# Minimum direct gaps for a set of crystals that contain lanthanum

Values of minimum direct gaps for 10 crystals that contain lanthanum are given below. They were calculated with SIESTA 5.4.2 at the PBEsol+U level. The geometries used here come from a prior PBE relaxation. Mean atomic mass comes from the chemical formula, not from the calculations.

| crystal | minimum direct gap (eV) | mean atomic mass (u) |
|---|---|---|
| La3YO6 (Pm) | 3.920 | 60.16 |
| La3LuO6 (Pm) | 3.919 | 68.77 |
| LaTiTaO6 (P312) | 3.788 | 51.52 |
| La3ScO6 (Amm2) | 3.733 | 55.77 |
| NaLaHf2O6 (P4/mmm) | 3.640 | 61.49 |
| LaTiSbO6 (P312) | 3.196 | 44.95 |
| La3AlO6 (Amm2) | 2.937 | 53.97 |
| LiLaTiO4 (P4/nmm) | 2.935 | 36.82 |
| KLaZr2O6 (Fm-3m) | 2.480 | 45.64 |
| NaLaTi2O6 (I-42m) | 2.447 | 35.36 |

La3YO6 and NaLaTi2O6 mark the two ends of the minimum direct gap range. The value is 3.920 eV for La3YO6 and 2.447 eV for NaLaTi2O6. Where the mean atomic mass is higher, the minimum direct gap is mostly larger too. NaLaHf2O6 and LaTiTaO6 go against this tendency. NaLaHf2O6 has the higher mean atomic mass of the two (61.49 u against 51.52 u). Yet its minimum direct gap is smaller: 3.640 eV against 3.788 eV. LaTiSbO6 and KLaZr2O6 are close in mean atomic mass (44.95 u, 45.64 u) but not in minimum direct gap (3.196 eV, 2.480 eV).

Calculations of this kind do not show whether all of these crystals can be made. Some exist only on paper.